### Calculated electron affinity and minimum direct gap of films with (0001) faces

The table that follows reports the electron affinity and minimum direct gap of 8 films with (0001) faces, each calculated with HSEsol in VASP 6.6.1. All structures had previously been relaxed with r2SCAN, a different method from the one used for the properties.

```
crystal       crystal structure              film  electron affinity (eV)  minimum direct gap (eV)
Y2O3(0001)                P-3m1             5.8 Å                     2.1                     5.56
GeO2(0001)               P3_221             5.7 Å                     5.5                     3.86
ScInO3(0001)                R-3             4.8 Å                     2.8                     3.55
C(0001)                P6_3/mmc  16.5 Å, H-capped                     0.8                     3.12
Te(0001)                 P3_121             6.0 Å                     5.6                     1.13
Sn3N4(0001)              P6_3/m             8.6 Å                     5.5                     0.95
Ge(0001)               P6_3/mmc  20.0 Å, H-capped                     3.8                     0.76
Na3Bi(0001)            P6_3/mmc            19.2 Å                     2.8                     0.41
```

The electron affinity ranges from 0.8 eV for C(0001) up to 5.6 eV for Te(0001). No clear connection between the electron affinity and the minimum direct gap emerges from these values. With an almost equal electron affinity, 5.5 eV for GeO2(0001) and 5.6 eV for Te(0001), the two crystals still differ clearly in their minimum direct gap: 3.86 eV against 1.13 eV.